Using CP2K at the LDA level, we have calculated the distance to the site's neighbours, change in volume per atom and maximum gap near the Fermi level of 9 point defects in crystals that contain sulfur, and the table below sets them side by side.

```
crystal      crystal structure                                              defect  mean distance to neighbours (Å)  change in volume (%)  max. gap near the Fermi level (eV)
Cd3SeS2                 Cmc2_1                                            16.7% Al                           2.3427                 -0.94                               0.870
Ga2SeS                     R3m                                            7.14% Cd                           2.5297                 -0.04                               0.762
SnS2                     Fd-3m                          Se-doped, cell of 24 atoms                           2.6607                  0.98                               0.756
Ga4Se3S                   P3m1                                            6.25% Si                           2.3696                 -0.82                               0.614
MoS2                  P6_3/mmc                          Cl-doped, cell of 24 atoms                           2.4841                 -0.22                               0.426
CdAg2SnSeS3                 Cm                          Zn-doped, cell of 32 atoms                           2.3589                 -0.27                               0.336
Sn2SeS3                   P3m1                          Ge-doped, cell of 24 atoms                           2.5041                 -1.67                               0.326
Ga2TeS                   P-6m2  6.25% Zn, +1.5% biaxial strain in the (0001) plane                           2.5324                 -0.69                               0.312
CuInS2                   P-4m2                                              25% Zn                           2.3217                 -3.51                               0.250
```

On the whole, crystals with a larger change in volume per atom also tend to have a larger distance to the site's neighbours, although the trend is not without exceptions. The tendency does not hold for Zn-doped CdAg2SnSeS3 and Ge-doped Sn2SeS3. With a larger change in volume per atom (-0.27 % against -1.67 %), Zn-doped CdAg2SnSeS3 still has a smaller distance to the site's neighbours (2.3589 Å against 2.5041 Å). The change in volume per atom is largest for Se-doped SnS2, where it reaches 0.98 %, and smallest for CuInS2 with 25% Zn, where it comes to -3.51 %.